Computed lattice parameter a and density for a set of crystals of space group F-43m

The table lists the lattice parameter a and density of 6 crystals of space group F-43m, which I calculated with LDA+U in VASP.

| crystal | a (Å) | density (g/cm³) |
|---|---|---|
| TaZnSbO6 | 7.745 | 6.636 |
| TaCdSbO6 | 7.776 | 7.221 |
| CaTaSbO6 | 7.784 | 6.180 |
| SrTaSbO6 | 7.827 | 6.736 |
| TaPbSbO6 | 7.841 | 8.349 |
| NaVAgF6 | 8.239 | 3.513 |

In this table I see no clear relation between the density and the lattice parameter a.